Band gaps in a set of crystals of two elements

Calculations with HSE06, performed in Quantum ESPRESSO, provide the band gaps of the 8 crystals of two elements tabulated below. The underlying structures are those obtained from an earlier relaxation with LDA. Mean atomic masses are also listed. They follow from the formula of each crystal rather than from the calculations.

```
crystal              mean atomic mass (u)  band gap (eV)
Li2S (antifluorite)                  15.3          4.302
NaF (rock salt)                      21.0          8.911
NaF (zinc blende)                    21.0          7.865
NaF (P6_3/mmc)                       21.0          7.930
Na2S (antifluorite)                  26.0          3.681
AlP (zinc blende)                    29.0          2.321
K2S (antifluorite)                   36.8          3.505
CsAu (CsCl type)                    164.9          0.931
```

The data suggest an inverse link between band gap and mean atomic mass, in the sense that a lower mean atomic mass is mostly found together with a larger band gap. The trend does not hold for all pairs. The band gap of NaF (rock salt) is larger than that of Li2S (8.911 eV against 4.302 eV), but its mean atomic mass is higher (21.0 u against 15.3 u).